**Crystals that contain arsenic: band gap, effective hole mass and effective electron mass**

For 13 crystals that contain arsenic, the band gap, effective hole mass and effective electron mass were calculated with PBEsol using GPAW, and the results are collected in the table below. Note the mean atomic mass column: it comes straight from the formula rather than from the calculations.

| crystal | structure | mean atomic mass (u) | band gap (eV) | hole mass (mₑ) | electron mass (mₑ) |
|---|---|---|---|---|---|
| PdAs2 | C2/c | 85.4 | 0.335 | 0.199 | 0.20 |
| Ga5InAs3P3 | Pm | 65.1 | 0.642 | 0.309 | 0.06 |
| Al4Ga4SbAs7 | Pm | 64.6 | 0.400 | 0.140 | 0.06 |
| Cd4Si3GeAs4P4 | P1 | 64.4 | 0.894 | 0.158 | 0.09 |
| Ba4As2O | I4/mmm | 102.2 | 0.555 | 0.254 | 0.19 |
| NaLaMg4As4 | P2/m | 55.9 | 0.833 | 0.270 | 0.37 |
| AlGa8InAs10 | P-4 | 72.4 | 0.440 | 0.072 | 0.03 |
| Ag6AsPS6 | R3 | 67.5 | 0.917 | 0.510 | 0.45 |
| Al5GaSb5As | Pm | 74.0 | 0.406 | 0.142 | 0.07 |
| Zn2As2O7 | C2/m | 35.7 | 1.931 | 1.867 | 0.28 |
| Al2InAsP2 | P3m1 | 50.9 | 1.261 | 0.247 | 0.34 |
| AlGa3InAs5 | C2 | 72.6 | 0.414 | 0.076 | 0.03 |
| AlInAs2 | Pmn2_1 | 72.9 | 0.594 | 0.126 | 0.06 |

The mean atomic mass and the band gap broadly move in opposite directions. A crystal with a higher mean atomic mass will usually have a smaller band gap, though not always. Compare AlInAs2 with Al4Ga4SbAs7: AlInAs2 has the higher mean atomic mass (72.9 u against 64.6 u) but the larger band gap (0.594 eV against 0.400 eV). Of the crystals in the table, 5 contain gallium. Their mean band gap is 0.460 eV, whereas that of the rest is 0.915 eV. The largest band gap here is that of Zn2As2O7, 1.931 eV, and the smallest is found for PdAs2, 0.335 eV.